Computed values of minimum direct gap and effective electron mass for crystals of space group P3m1

This table presents the minimum direct gap and effective electron mass of 7 crystals of space group P3m1. The values were computed with GLLB-SC using GPAW 26.7.0. All calculations start from geometries that had been relaxed with r2SCAN. The mean atomic mass given in the table is derived from the composition rather than from the calculations.

| crystal | minimum direct gap (eV) | mean atomic mass (u) | electron mass (mₑ) |
|---|---|---|---|
| SrMg2AsP | 3.41 | 48.43 | 0.4 |
| CdPbSe2 | 2.54 | 119.39 | 0.4 |
| CdPbTe2 | 2.07 | 143.70 | 0.4 |
| CdPbS2 | 3.09 | 95.93 | 0.5 |
| Pb2SbBr | 0.97 | 154.02 | 0.4 |
| Zn6Te3Se2S | 1.02 | 80.42 | 0.1 |
| Ga3AlN4 | 3.78 | 36.52 | 0.2 |

A larger minimum direct gap is usually accompanied by a lower mean atomic mass in this table. Not every pair follows the trend. CdPbSe2, whose minimum direct gap is larger than that of Zn6Te3Se2S (2.54 eV versus 1.02 eV), has a mean atomic mass of 119.39 u, which is higher than the 80.42 u found for Zn6Te3Se2S.

The sequence CdPbS2 3.09 eV, CdPbSe2 2.54 eV, CdPbTe2 2.07 eV shows the minimum direct gap shrinking with each step down the group. The extremes of the minimum direct gap in this set are Ga3AlN4, at 3.78 eV, and Pb2SbBr, at 0.97 eV, the former being the largest and the latter the smallest.